Below are 12 crystals that contain copper. For each one the table gives the maximum zone-centre phonon frequency without LO shift and formation energy, as calculated with LDA in SIESTA.

```
crystal,"max. phonon at Γ, no LO shift (cm⁻¹)",formation energy (eV/atom)
InCuTe2 (I-42d),197.82,-0.136
CuAu2Br2Cl (P3m1),200.46,-0.095
Cu3SbTe4 (I-42m),203.55,0.141
Cu3Au (Cu3Au type),247.51,-0.020
CaCuSe2 (P4/mmm),261.27,-0.906
CuIr (P4/mmm),267.60,0.300
CoCu2 (fluorite),275.15,0.877
Al2Cu (antifluorite),294.01,-0.164
NiCu7 (C2/m),297.26,0.003
CuPbS2 (P4/mmm),321.48,-0.169
SrHfCu10 (P6/mmm),358.83,0.016
Al2CuAg (P2/m),361.38,-0.068
```

For formation energy, the extremes are CoCu2 (0.877 eV/atom), with the highest value, and CaCuSe2 (-0.906 eV/atom), with the lowest value. There is no obvious link between formation energy and maximum zone-centre phonon frequency without LO shift among these crystals.